# Cadmium-doped crystals that contain phosphorus: substitution energy, change in volume per atom and distance to the site's neighbours

For 8 cadmium-doped crystals that contain phosphorus I have computed the substitution energy, change in volume per atom and distance to the site's neighbours with PET-OMat-S, using UPET. The results are collected in the table below.

```
crystal        crystal structure                      defect  substitution energy (eV)  change in volume (%)  mean distance to neighbours (Å)
MoP2                      Cmc2_1  Cd-doped, cell of 36 atoms                     3.770                  2.39                            2.666
Al2GaInP4                    R3m  Cd-doped, cell of 32 atoms                     1.607                  1.58                            2.529
MgCuP                       Pnma  Cd-doped, cell of 24 atoms                     1.435                  3.92                            2.606
Ga4PN3                      P3m1  Cd-doped, cell of 32 atoms                     1.305                  2.02                            2.223
MgPd5P                    P4/mmm  Cd-doped, cell of 28 atoms                     0.956                  0.74                            2.861
GaInP2                     P-4m2  Cd-doped, cell of 32 atoms                     0.625                 -0.10                            2.551
Ga2InAs2P                   P3m1  Cd-doped, cell of 24 atoms                     0.574                  1.39                            2.595
Al4In4Sb3AsP4                R3m  Cd-doped, cell of 32 atoms                     0.514                 -0.11                            2.640
```

No crystal in the table exceeds Cd-doped MgPd5P in distance to the site's neighbours (2.861 Å), and none falls below Cd-doped Ga4PN3 (2.223 Å). For these crystals, distance to the site's neighbours and change in volume per atom seem to vary independently of one another. Although the distance to the site's neighbours of Cd-doped MgCuP (2.606 Å) is close to that of Cd-doped Ga2InAs2P (2.595 Å), their changes in volume per atom differ markedly, at 3.92 % and 1.39 %. The 4 crystals that contain gallium have a mean distance to the site's neighbours of 2.474 Å, the others one of 2.693 Å. The defect energies here assume that any atom added or removed is exchanged with its pure element. The defects themselves are neutral.